Calculated volume per atom and density for crystals that contain beryllium

The table lists volume per atom and density for 12 crystals that contain beryllium, calculated at the MACE-MPA-0 level with MACE. Mean atomic masses are taken from the formulas, not from the calculations.

```
crystal           volume per atom (Å³)  density (g/cm³)  mean atomic mass (u)
Be2GeSnSb4 (I-4)                27.243             5.31                 87.05
ZnBeTe2 (R3m)                   26.262             5.21                 82.40
Be4TeSe3 (P-43m)                19.026             4.37                 50.07
BeSe (P4_2/mnm)                 18.676             3.91                 43.99
BeGeP2 (R3m)                    17.720             3.36                 35.90
Be3CuS4 (P-43m)                 15.534             2.92                 27.35
BeSe (rock salt)                14.354             5.09                 43.99
TiBe (CsCl type)                12.543             3.77                 28.44
Be3CdO4 (Amm2)                   9.823             4.30                 25.43
BeCuO2 (I-42d)                   8.986             4.83                 26.14
ZnBe3O4 (Pm)                     8.316             3.90                 19.55
BeCN2 (I-42d)                    6.143             3.31                 12.26
```

As a rule, though not strictly, densities and mean atomic masses rise together in this table. Be3CdO4 and BeGeP2 go against this tendency: Be3CdO4 has the higher density (4.30 g/cm³ against 3.36 g/cm³), yet its mean atomic mass is lower (25.43 u against 35.90 u). Despite heavier atoms, BeGeP2 has the lower density. The reason is the volume per atom: 17.720 Å³ for BeGeP2 against 9.823 Å³ for Be3CdO4. Density is the mean atomic mass divided by that volume. BeCuO2 and BeSe (P4_2/mnm) likewise break the trend. The density of BeCuO2 is higher, at 4.83 g/cm³ compared with 3.91 g/cm³, whereas its mean atomic mass is lower: 26.14 u against 43.99 u for BeSe (P4_2/mnm). More room per atom makes BeSe (P4_2/mnm) less dense than BeCuO2 even though its atoms are heavier. The volumes per atom are 18.676 Å³ and 8.986 Å³, and density is the mean atomic mass divided by the volume per atom.